Calculated mean nearest-neighbour distance and band gap of single layers that contain sulfur

We calculated the mean nearest-neighbour distance and band gap of 10 single layers that contain sulfur using PBE+D4 as implemented in VASP, and the results are collected in the following table.

```
crystal  mean nearest-neighbour distance (Å)  band gap (eV)
GaAuSeS                                2.437            0.0
Sb2S3                                  2.702            0.8
GaCuSeS                                2.324            0.0
AlBiS3                                 2.420            1.5
InS                                    2.533            1.9
Bi2S3                                  2.776            1.1
GaInSeS                                2.509            1.3
GaS                                    2.338            2.6
GaAgSeS                                2.448            0.0
Bi2Se2S                                2.873            1.0
```

For the 5 crystals that contain selenium, the mean band gap amounts to 0.5 eV, whereas the other crystals have a mean of 1.6 eV. No systematic connection between the band gap and the mean nearest-neighbour distance is apparent in these data.